Films with (001) faces that contain silicon: minimum direct gap, ionisation energy and electron affinity

Let's look at 13 films with (001) faces that contain silicon. We use GPAW with HSE06@PBE to calculate their minimum direct gap, ionisation energy and electron affinity, and the table sums them up. We take the crystal structures as relaxed beforehand with PBE, and compute everything here on top of them.

| crystal | crystal structure | film | minimum direct gap (eV) | ionisation energy (eV) | electron affinity (eV) |
|---|---|---|---|---|---|
| Si2SnO6(001) | C2/c | 10.2 Å | 3.07 | 8.7 | 5.617 |
| SnSiO4(001) | P2_1 | 9.4 Å | 4.30 | 9.5 | 5.271 |
| Si3GeO8(001) | Immm | 9.2 Å | 4.03 | 8.9 | 4.905 |
| PtSiS(001) | P2_13 | 11.7 Å | 1.27 | 6.0 | 4.876 |
| SiO2(001) | rutile | 8.1 Å | 4.40 | 8.3 | 3.869 |
| Si2SO3(001) | – | 7 Å, S at the surface | 4.16 | 7.9 | 3.760 |
| SiGeO4(001) | P2_1/c | 7.1 Å | 4.87 | 8.5 | 3.675 |
| Si2SeO3(001) | – | 7 Å, Se at the surface | 3.58 | 7.2 | 3.638 |
| Si(001) | Cmcm | 6.4 Å, H-capped | 1.40 | 4.9 | 3.541 |
| Mg3Si3Se2O7(001) | – | 7 Å, Se at the surface | 2.05 | 5.5 | 3.510 |
| Si2Ge(001) | C2/c | 6.5 Å, H-capped | 1.89 | 5.0 | 3.325 |
| Si3Ge(001) | P2/m | 6.8 Å, H-capped | 1.73 | 5.0 | 3.284 |
| MgSiO3(001) | C2/c | 9.9 Å | 4.91 | 7.5 | 2.776 |

Ionisation energy and electron affinity tend to move together here: a higher ionisation energy usually comes with a larger electron affinity. Take MgSiO3(001) and Si(001). The ionisation energy of MgSiO3(001) is higher, 7.5 eV against 4.9 eV, but its electron affinity, 2.776 eV, is smaller than that of Si(001), 3.541 eV. Si2SnO6(001) has the largest electron affinity in the table, 5.617 eV, and MgSiO3(001) has the smallest, 2.776 eV.